This table gives density and lattice parameter a for 8 crystals of space group R-3c that contain fluorine. They were computed in the unnamed plane-wave code at the PBEsol level.

| crystal | density (g/cm³) | a (Å) |
|---|---|---|
| ZnHgF3 | 8.10 | 5.74 |
| Ag2F3 | 6.03 | 5.60 |
| Cu2F3 | 5.33 | 5.24 |
| InF3 | 4.67 | 5.41 |
| CrF3 | 3.91 | 4.93 |
| ScF3 | 2.61 | 5.68 |
| Li2F3 | 2.50 | 4.72 |
| Na2F3 | 2.42 | 5.96 |

Within this table, the density does not follow the lattice parameter a in any clear way. Of all entries, Na2F3 has the largest lattice parameter a (5.96 Å) and Li2F3 the smallest (4.72 Å).